For each of 21 crystals that contain selenium, the table gives the volume per atom and net spin moment per atom as calculated with PBE+D3(BJ) in VASP.

| crystal | volume per atom (Å³) | net moment per atom (μB) |
|---|---|---|
| MnFeTeSe (Pmm2) | 19.242 | 0.93 |
| VSe2 (P6_3/mmc) | 19.184 | 0.28 |
| V2TeSe3 (Pmn2_1) | 20.412 | 0.28 |
| VSe2 (R3m) | 18.998 | 0.28 |
| VTeSe (R3m) | 21.499 | 0.26 |
| LaVSe4 (P2/m) | 24.352 | 0.26 |
| V4Te2Se3S3 (Pm) | 19.222 | 0.26 |
| VPtSe4 (P-3m1) | 20.028 | 0.20 |
| VPtSe2S2 (C2/m) | 18.789 | 0.19 |
| VWSe2N2 (P4/mmm) | 14.042 | 0.18 |
| ZrVSe2S2 (P3m1) | 20.330 | 0.17 |
| V3Se2S4 (P-3m1) | 16.956 | 0.15 |
| VWSeS3 (P3m1) | 17.492 | 0.14 |
| V2W2Se3S5 (P3m1) | 17.935 | 0.14 |
| Re2TeSeS2 (P3m1) | 19.308 | 0.08 |
| VSn4SeS9 (P3m1) | 21.677 | 0.07 |
| VW3Se2S6 (P3m1) | 17.725 | 0.06 |
| NbVW2Se4S4 (P-6m2) | 18.655 | 0.06 |
| NbReW2Se8 (P3m1) | 20.037 | 0.04 |
| TiPt4Te5Se5 (P3m1) | 22.462 | 0.02 |
| HfReWMoSe8 (Pmm2) | 20.427 | 0.01 |

- Extremes of net spin moment per atom: maximum 0.93 μB (MnFeTeSe), minimum 0.01 μB (HfReWMoSe8).
- Sorting by volume per atom does not bring the values of net spin moment per atom into any recognizable order.
- Similar volume per atom does not imply similar net spin moment per atom: MnFeTeSe and VSe2 (P6_3/mmc) have values of volume per atom of 19.242 Å³ and 19.184 Å³, yet values of net spin moment per atom of 0.93 μB and 0.28 μB.
- Within the table, the 3 crystals that contain rhenium show a mean net spin moment per atom of 0.04 μB, compared with 0.22 μB for those that do not.